# Crystals of space group P-6m2 that contain selenium: net spin moment per atom, formation energy and degree of spin polarisation near the Fermi level

The table below lists the net spin moment per atom, formation energy and degree of spin polarisation near the Fermi level of 7 crystals of space group P-6m2 that contain selenium, calculated with PBEsol in VASP 6.6.1.

| crystal | net moment per atom (μB) | formation energy (eV/atom) | degree of spin polarisation (%) |
|---|---|---|---|
| La2FeP2Se | 0.7 | -0.69 | 100 |
| La2CoP2Se | 0.5 | -0.64 | 94 |
| GaIn2FeSe6 | 0.3 | -0.30 | 54 |
| V3Te2Se | 0.9 | -0.10 | 50 |
| V2TeSe | 1.0 | -0.29 | 41 |
| Mn4Te3Se | 1.9 | -0.06 | 28 |
| Fe4Te3Se | 0.8 | -0.02 | 19 |

Reading down the formation energy column, the highest value is that of Fe4Te3Se, -0.02 eV/atom, and the lowest value is that of La2FeP2Se, -0.69 eV/atom. A higher degree of spin polarisation near the Fermi level mostly goes with a lower formation energy in this table. The trend does not hold for every pair. V3Te2Se has the higher degree of spin polarisation near the Fermi level (50 % against 41 %), yet its formation energy is higher than that of V2TeSe (-0.10 eV/atom against -0.29 eV/atom). Of the crystals in the table, 4 contain tellurium. Their mean formation energy is -0.12 eV/atom, against -0.54 eV/atom for the others.